Table of ionisation energy, electron affinity and minimum direct gap for films that contain silicon

This table gives 14 films that contain silicon with their ionisation energy, electron affinity and minimum direct gap, calculated in VASP with RPBE. All structures had been relaxed with PBEsol before these calculations.

```
crystal         crystal structure              film  ionisation energy (eV)  electron affinity (eV)  minimum direct gap (eV)
Ca4SiGe(101)               P4/mmm            16.4 Å                   2.709                     2.1                    0.671
SiC(10-10)                 P6_3mc  10.7 Å, H-capped                   4.952                     2.4                    2.591
ZrSiO4(100)                 I-4m2             9.3 Å                   5.206                     2.5                    3.100
SiGeSn(100)                  Ima2   6.2 Å, H-capped                   4.577                     3.3                    1.283
Si3Ge(11-20)                  R3m   7.8 Å, H-capped                   4.641                     3.4                    1.249
SiGeSn2(11-20)                R3m   8.6 Å, H-capped                   4.481                     3.5                    1.209
HfNiSi(110)          half-Heusler             4.0 Å                   3.730                     3.5                    0.247
Al4SiO8(001)                 C2/m            14.8 Å                   6.396                     3.7                    2.712
SiGe(010)                    Imm2  19.4 Å, H-capped                   4.271                     3.8                    0.548
WSiO4(110)                 I4_1md             8.7 Å                   4.646                     4.2                    0.402
SiO2(0001)                 P3_221            10.9 Å                   8.245                     4.3                    3.960
ZnSiAs2(110)                I-42d             7.9 Å                   4.982                     4.4                    0.876
Si3N4(0001)                P6_3/m             4.4 Å                   5.723                     4.5                    1.372
SiGeO4(001)                  P2_1            14.0 Å                   7.921                     5.1                    2.789
```

SiO2(0001) has the largest minimum direct gap at 3.960 eV. HfNiSi(110) has the smallest minimum direct gap at 0.247 eV. A higher ionisation energy generally goes with a larger minimum direct gap here, though not in every case.

One exception: the ionisation energy of WSiO4(110) is higher than that of SiGeSn2(11-20), 4.646 eV against 4.481 eV, yet its minimum direct gap, 0.402 eV, is smaller than 1.209 eV. Likewise, ZnSiAs2(110) has a higher ionisation energy than SiGeSn(100) (4.982 eV vs. 4.577 eV) but a smaller minimum direct gap (0.876 eV vs. 1.283 eV). For the 5 crystals that contain oxygen, mean minimum direct gap is 2.593 eV. For all others it is 1.116 eV. SiC(10-10) and ZnSiAs2(110) differ little in ionisation energy, 4.952 eV against 4.982 eV, yet clearly in minimum direct gap, 2.591 eV against 0.876 eV.